Here we collect 7 crystals that contain silicon and list their reflectance at 589 nm, extinction coefficient at 193 nm and formation energy. All values were calculated with rev-vdW-DF2, using VASP 6.6.1.

\begin{tabular}{lrrrr}
\hline
crystal & structure & reflectance at 589 nm (\%) & extinction coefficient at 193 nm & formation energy (eV/atom) \\
\hline
SiSe2 & CdI2 type & 34 & 2.83 & -0.32 \\
SiSbTe2S & P1 & 50 & 2.07 & -0.22 \\
Si2Sb2Te3S3 & P1 & 49 & 2.01 & -0.28 \\
SiSbTe3 & R-3 & 54 & 1.98 & -0.10 \\
Si2Sb2TeS5 & P1 & 44 & 1.95 & -0.43 \\
SiSbS3 & R-3 & 41 & 1.93 & -0.50 \\
SiPb5O8 & P-1 & 28 & 1.48 & -1.50 \\
\hline
\end{tabular}

On the whole, extinction coefficient at 193 nm and formation energy move in the same direction here. Crystals with a higher extinction coefficient at 193 nm mostly show a higher formation energy. A counterexample is SiSe2, which has a higher extinction coefficient at 193 nm than SiSbTe3 (2.83 against 1.98) and still a formation energy that is lower (-0.32 eV/atom against -0.10 eV/atom). Of all the crystals listed, SiSe2 has the highest extinction coefficient at 193 nm (2.83) and SiPb5O8 the lowest (1.48).